Crystals of space group P6_3/mmc and their lattice parameter c and density of states near the Fermi level

Below are 7 crystals of space group P6_3/mmc. Their lattice parameter c and density of states near the Fermi level were calculated with HSE12s. The program was the unnamed code. The column with the mean atomic mass needs no calculation. The formula determines it.

<table>
<tr><th>crystal</th><th>mean atomic mass (u)</th><th>c (Å)</th><th>DOS within 0.2 eV of the Fermi level (states/eV per atom)</th></tr>
<tr><td>LaZnSi</td><td>77.46</td><td>8.7793</td><td>0.574</td></tr>
<tr><td>SrPdAs</td><td>89.65</td><td>8.9558</td><td>0.424</td></tr>
<tr><td>SrZnSi</td><td>60.36</td><td>8.9624</td><td>0.134</td></tr>
<tr><td>SrPtAs</td><td>119.21</td><td>9.0604</td><td>0.561</td></tr>
<tr><td>SrRhAs</td><td>88.48</td><td>9.2873</td><td>0.806</td></tr>
<tr><td>SrIrAs</td><td>118.25</td><td>9.3578</td><td>0.661</td></tr>
<tr><td>BaZnSi</td><td>76.93</td><td>9.7203</td><td>0.145</td></tr>
</table>

The density of states near the Fermi level does not tell us much about the lattice parameter c here. No crystal in the table has a lattice parameter c above that of BaZnSi, which is 9.7203 Å. No crystal has one below that of LaZnSi, which is 8.7793 Å.